For 9 crystals that contain bismuth, volume per atom, formation energy and Debye temperature were calculated with PBEsol in VASP and are tabulated below.

| crystal | volume per atom (Å³) | formation energy (eV/atom) | elastic Debye temperature (K) |
|---|---|---|---|
| CsZnBi (P4/nmm) | 34.55 | −0.26 | 122.44 |
| In2BiAs (P-4m2) | 32.83 | −0.03 | 170.71 |
| Bi4Te2Se (R-3m) | 32.30 | −0.21 | 169.55 |
| Al3Bi2As (P3m1) | 28.75 | −0.02 | 231.35 |
| AlInBiP (P3m1) | 28.43 | −0.06 | 226.07 |
| Sr5CaBi2N2 (I4/mmm) | 26.95 | −0.97 | 293.00 |
| Y3BiSe2O4 (Amm2) | 17.37 | −2.63 | 294.29 |
| BaBiAsO6 (P312) | 15.44 | −1.65 | 333.03 |
| YBiO3 (P3m1) | 14.29 | −2.43 | 312.73 |

Crystals with a higher Debye temperature mostly have a smaller volume per atom. The trend does not hold for In2BiAs and Bi4Te2Se: with a higher Debye temperature (170.71 K against 169.55 K), In2BiAs has a larger volume per atom (32.83 Å³ against 32.30 Å³).